**Calculated change in volume per atom, distance to the site's neighbours and density of states near the Fermi level for point defects in crystals that contain titanium**

For 8 point defects in crystals that contain titanium, change in volume per atom, distance to the site's neighbours and density of states near the Fermi level were calculated with PBE using Quantum ESPRESSO 7.5. The results are given below.

```
crystal     crystal structure                                             defect  change in volume (%)  mean distance to neighbours (Å)  DOS within 0.4 eV of the Fermi level (states/eV per atom)
TiAl                   P4/mmm                                            12.5% B                -4.347                             2.74                                                      0.802
HfTiC                     R3m  8.33% P, +0.5% biaxial strain in the (0001) plane                 0.716                             2.42                                                      0.612
TiAs                 P6_3/mmc                         Sb-doped, cell of 32 atoms                 1.718                             2.71                                                      0.584
ZrHfTi2Si4                 Pm                                             25% In                 8.825                             2.82                                                      0.512
Ti4Si7Ge                   C2                                           14.3% Ga                 2.211                             2.73                                                      0.450
TiN                 rock salt                                            6.25% O                 0.379                             2.23                                                      0.415
Ti3CN2                  P-3m1                         Cl-doped, cell of 24 atoms                 4.993                             2.39                                                      0.387
Ti4WC5                   R-3m                                              20% N                -0.624                             2.19                                                      0.311
```

On the whole, density of states near the Fermi level follows distance to the site's neighbours. Entries with a larger distance to the site's neighbours mostly show a higher density of states near the Fermi level. ZrHfTi2Si4 with 25% In and HfTiC with 8.33% P deviate from this tendency. ZrHfTi2Si4 with 25% In has the larger distance to the site's neighbours of the two (2.82 Å against 2.42 Å), yet its density of states near the Fermi level is lower than that of HfTiC with 8.33% P (0.512 states/eV per atom against 0.612 states/eV per atom). Density of states near the Fermi level ranges from 0.311 states/eV per atom for Ti4WC5 with 20% N to 0.802 states/eV per atom for TiAl with 12.5% B.